### Crystals that contain nickel: net spin moment per atom and band gap

PBEsol+U calculations in VASP 6.6.1 give the net spin moment per atom and band gap of the 10 crystals that contain nickel listed here. The structures were relaxed beforehand with r2SCAN. Mean atomic masses are taken from the formulas, not from the calculations.

\begin{tabular}{lrrrr}
\hline
crystal & structure & net moment per atom (μB) & mean atomic mass (u) & band gap (eV) \\
\hline
AlNi2Cu3O6 & C2/m & 0.17 & 35.9 & 0.00 \\
La2TiNiO6 & Fm-3m & 0.20 & 48.0 & 2.54 \\
NiCuO2 & R-3m & 0.25 & 38.6 & 0.00 \\
MgNi2O4 & spinel & 0.29 & 29.4 & 0.00 \\
Cs4CdNi3F12 & R-3m & 0.30 & 52.4 & 4.32 \\
Cs4Ni3HgF12 & R-3m & 0.30 & 56.8 & 2.67 \\
NiWO4 & P2/c & 0.33 & 51.1 & 2.48 \\
HfTiNi2O6 & R3 & 0.40 & 44.0 & 3.32 \\
Cs4MnNi3F12 & R-3m & 0.55 & 49.5 & 3.60 \\
MnNi2O4 & spinel & 1.00 & 33.8 & 0.00 \\
\hline
\end{tabular}

For the 7 crystals that contain oxygen, the mean band gap is 1.19 eV. For the rest it is 3.53 eV. As a rule, where the band gap is larger, the mean atomic mass is higher too. Compare HfTiNi2O6 with NiWO4: band gap 3.32 eV against 2.48 eV, mean atomic mass 44.0 u against 51.1 u. The band gap of HfTiNi2O6 is larger, and still its mean atomic mass is lower.